The table below holds calculated values of density of states near the Fermi level, maximum atomic spin moment and outward shift of the neighbours for 12 point defects in crystals that contain cobalt. All of them come from PBEsol runs in the unnamed plane-wave code.

```
crystal	crystal structure	defect	DOS within 0.4 eV of the Fermi level (states/eV per atom)	max. spin moment of an atom (μB)	mean outward shift of neighbours (Å)
NbAlCo2	Heusler	Co-on-Nb antisite, cell of 32 atoms	0.6	1.45	-0.023
FeCoB2	Pmn2_1	Co-on-Fe antisite, cell of 32 atoms	0.7	1.08	-0.011
Fe6CoPt	R-3m	Fe-on-Pt antisite, cell of 32 atoms	0.8	2.74	-0.040
TaCo2Ir	P4/mmm	Co-on-Ta antisite, cell of 32 atoms	1.0	1.97	-0.049
Co3NiB2	Cmmm	B vacancy, cell of 35 atoms	1.0	1.28	-0.012
FeCo8Ni3	P-31m	Fe-on-Ni antisite (site 1 of 2), cell of 36 atoms	1.1	2.56	0.001
FeCo2Ni	P3m1	Ni vacancy, cell of 35 atoms	1.1	2.35	-0.025
Co5Ni4	I4/mmm	Co vacancy (next to 8 Co and 4 Ni), cell of 26 atoms	1.1	1.74	-0.004
FeCo3	P4/mmm	Fe vacancy, cell of 31 atoms	1.2	2.64	-0.056
CoRh	WC type	Co vacancy, +2% biaxial strain in the (0001) plane, cell of 35 atoms	1.3	1.96	0.004
TiNbCo4	F-43m	Co-on-Nb antisite, cell of 24 atoms	1.5	1.18	-0.053
LaTbCo4	F-43m	La-on-Tb antisite, cell of 24 atoms	2.0	5.87	0.042
```

Knowing the density of states near the Fermi level tells us little about the outward shift of the neighbours here. The La-on-Tb antisite in LaTbCo4 has the largest outward shift of the neighbours in the table, 0.042 Å, and the Fe vacancy in FeCo3 the smallest, -0.056 Å.